Calculated band gap, density and lattice parameter a of crystals of space group R32

For 9 crystals of space group R32 I computed the band gap, density and lattice parameter a with r2SCAN+rVV10 in VASP. The table gives the results. The mean atomic mass is not a calculated result but follows from the formula.

```
crystal    band gap (eV)  density (g/cm³)  mean atomic mass (u)   a (Å)
SrAl2B2O7           5.13            2.744                  22.9  4.9007
Ni3Se2              0.00            7.548                  66.8  5.9583
B6AsN5              1.89            2.751                  17.5  4.6055
B3PN2               1.99            2.024                  15.2  4.4329
Al6AsN5             1.04            2.990                  25.6  5.6690
BaAl2B2O7           5.12            3.044                  27.1  5.0204
Ga6AsN5             0.33            5.155                  46.9  5.7823
Al2PbB2O7           5.01            3.911                  32.9  4.9142
Ni3S2               0.00            6.146                  48.0  5.6573
```

In the series B6AsN5 1.89 eV, Al6AsN5 1.04 eV, Ga6AsN5 0.33 eV, where one element moves down a group, the band gap falls at each step. Most crystals with a larger band gap have a lower density. An exception to this tendency: BaAl2B2O7 has a band gap of 5.12 eV, above the 1.89 eV of B6AsN5, but its density (3.044 g/cm³) is higher than that of B6AsN5 (2.751 g/cm³). Averaged over the 3 crystals that contain oxygen, the band gap is 5.09 eV, against 0.88 eV for the rest.